## Calculated formation energy, density and mean nearest-neighbour distance of crystals of three elements

Calculated values of the formation energy, density and mean nearest-neighbour distance are given below for 9 crystals of three elements. They were obtained with PBE+D3(BJ), using GPAW.

| crystal | formation energy (eV/atom) | density (g/cm³) | mean nearest-neighbour distance (Å) |
|---|---|---|---|
| LiTi3Se6 (P-3m1) | -1.192 | 5.364 | 2.554 |
| V2SeS3 (P-6m2) | -0.917 | 4.484 | 2.379 |
| Ag2SO4 (Fddd) | -0.846 | 5.314 | 1.744 |
| ZrSnSe4 (C2/m) | -0.801 | 5.805 | 2.697 |
| Sn3Se4S2 (C2/m) | -0.433 | 5.545 | 2.645 |
| W4Te3Se5 (P3m1) | -0.357 | 9.815 | 2.584 |
| WTeSe (P3m1) | -0.296 | 9.717 | 2.615 |
| Zn3In2Te6 (P3m1) | -0.270 | 5.888 | 2.690 |
| SnPbAs2 (R3m) | 0.090 | 5.880 | 2.664 |

The highest formation energy in the table is found for SnPbAs2 (0.090 eV/atom), and the lowest formation energy for LiTi3Se6 (-1.192 eV/atom). A tendency is seen for the density to increase with the formation energy: crystals with a higher formation energy mostly show a higher density. The tendency does not hold for SnPbAs2 and W4Te3Se5. Here SnPbAs2 has the higher formation energy (0.090 eV/atom, against -0.357 eV/atom for W4Te3Se5), but its density, 5.880 g/cm³, is lower than the 9.815 g/cm³ found for W4Te3Se5. A mean formation energy of -0.308 eV/atom is obtained for the 3 crystals that contain tellurium, as compared with -0.683 eV/atom for the others.